# Calculated formation energy and band gap of crystals that contain selenium

For 11 crystals that contain selenium, the formation energy and band gap were calculated with SCAN+rVV10 using VASP 6.6.1, and the results are collected below.

\begin{tabular}{lrr}
\hline
crystal & formation energy (eV/atom) & band gap (eV) \\
\hline
CdSnSe2 (P4/mmm) & -0.46 & 0.000 \\
MgHg3Se2S2 (R3m) & -0.52 & 0.000 \\
CdSe (P6\_3/mmc) & -0.57 & 0.595 \\
Cd2TeSe (I-42d) & -0.55 & 0.909 \\
CdSe (wurtzite) & -0.67 & 0.975 \\
Al3CuP2Se2 (P-4m2) & -0.72 & 1.161 \\
YInSeS (R3m) & -1.56 & 1.283 \\
Al3CuAs2Se2 (P-4m2) & -0.64 & 1.331 \\
Zn3CdSe4 (P-4m2) & -0.73 & 1.467 \\
ZnCd2SeS2 (Imm2) & -0.79 & 1.499 \\
GaBiSeO6 (P312) & -1.30 & 1.871 \\
\hline
\end{tabular}

A larger band gap mostly goes with a lower formation energy, though not in every case. Exceptions exist. One is Al3CuAs2Se2, whose band gap of 1.331 eV is larger than the 1.161 eV of Al3CuP2Se2, while its formation energy of -0.64 eV/atom is higher than the -0.72 eV/atom of Al3CuP2Se2.